## Computed net spin moment per atom and formation energy for crystals that contain manganese

For 12 crystals that contain manganese, we calculated the net spin moment per atom and formation energy with PBEsol, using VASP 6.6.1. The results are collected in the table below.

```
crystal,structure,net moment per atom (μB),formation energy (eV/atom)
Mn2Fe5Pt,Amm2,1.954,0.0722
MnFeNi2,Imm2,0.000,0.0005
SrMnPb2,P4/nmm,0.000,-0.0331
MnCoB2,Pmc2_1,0.480,-0.4667
SrMnP2,P4/nmm,0.000,-0.7200
Li2MnSnS4,I-42m,0.625,-0.8180
MgMnS2,R3m,1.250,-0.9043
La2MnNiS6,Fm-3m,0.342,-1.2170
MnCuO2,C2/m,0.998,-1.2212
MgMnC2O6,R-3,0.500,-1.8070
CaMnZnO4,I4mm,0.000,-1.9065
CaMnCdO4,I4mm,0.000,-1.9379
```

The net spin moment per atom and the formation energy do not appear to be related in any systematic way here.